Single layers that contain iodine, minimum direct gap, electron affinity and ionisation energy from calculation

Table contents: minimum direct gap, electron affinity and ionisation energy of 18 single layers that contain iodine, from r2SCAN calculations performed with VASP.

| crystal | minimum direct gap (eV) | electron affinity (eV) | ionisation energy (eV) |
|---|---|---|---|
| ZrI2 | 0.630 | 3.800 | 4.32 |
| NbIBrO | 1.179 | 4.479 | 5.64 |
| TaIBrO | 1.356 | 4.055 | 5.33 |
| HfTe2I2 | 1.415 | 4.115 | 5.51 |
| ThTe2I2 | 1.770 | 3.968 | 5.72 |
| GaI3 | 1.817 | 4.682 | 6.43 |
| NbS2I2 | 1.820 | 4.012 | 5.76 |
| HgI2 | 2.211 | 4.263 | 6.47 |
| InI3 | 2.318 | 4.463 | 6.69 |
| InI | 2.610 | 2.509 | 5.12 |
| CuI | 2.616 | 2.342 | 4.96 |
| AuI | 2.672 | 2.837 | 5.11 |
| ZnI2 | 2.758 | 3.964 | 6.42 |
| GeI2 | 2.784 | 3.693 | 6.10 |
| BiI3 | 3.055 | 3.894 | 6.82 |
| MgI2 | 4.712 | 2.501 | 6.77 |
| KI | 4.797 | 1.241 | 6.04 |
| CaI2 | 4.926 | 2.660 | 7.07 |

Crystals with a larger electron affinity tend to have a smaller minimum direct gap. Compared with ZrI2, InI3 has a larger electron affinity (4.463 eV against 3.800 eV), while its minimum direct gap is larger (2.318 eV against 0.630 eV). The tendency is also broken by BiI3 relative to InI: electron affinity of 3.894 eV against 2.509 eV, but minimum direct gap of 3.055 eV against 2.610 eV, so the minimum direct gap of BiI3 is larger despite its larger electron affinity.